## On the static permittivity, electronic permittivity and volume per atom of crystals that contain nitrogen

The table below lists the static permittivity, electronic permittivity and volume per atom of 16 crystals that contain nitrogen. All values were calculated with PBEsol in Quantum ESPRESSO.

```
crystal       structure  static relative permittivity  electronic relative permittivity  volume per atom (Å³)
KN3                R-3m                          4.44                             2.239                 20.01
RbN3             P4/mmm                          6.34                             2.538                 19.16
Al5GaN6            P3m1                          8.95                             4.764                 10.63
MgSiN2            I-42d                          9.06                             4.516                 10.62
AlGa2N3          P6_3mc                          9.77                             5.383                 11.09
MgGa2GeN4           I-4                          9.97                             5.640                 11.54
InAlN2            I-42d                         10.88                             6.192                 12.72
AlIn2Si3C3N3       P31m                         10.93                             6.741                 11.76
ScAlN2            P-4m2                         11.00                             5.927                 12.27
ZnCN2              R-3m                         16.63                             5.012                 10.48
Li6I3N            P-3m1                         17.84                             4.750                 19.27
YGaN2             I-42d                         20.71                             7.375                 13.00
KNaZrN2           P-4m2                         25.52                             5.830                 19.33
ScInN2         I4_1/amd                         46.32                             9.489                 11.90
Sc2GaIn3N6         C2/m                         50.27                             9.494                 11.57
BiCN2F             Cmcm                        120.78                             6.829                 12.66
```

The static permittivity broadly follows the electronic permittivity. Compare MgGa2GeN4 with Li6I3N. The electronic permittivity is 5.640 for MgGa2GeN4 and 4.750 for Li6I3N. The static permittivity, however, is 9.97 for MgGa2GeN4 and 17.84 for Li6I3N, so it is lower for MgGa2GeN4. Of all crystals in the table, BiCN2F has the highest static permittivity, at 120.78. The lowest static permittivity belongs to KN3, at 4.44.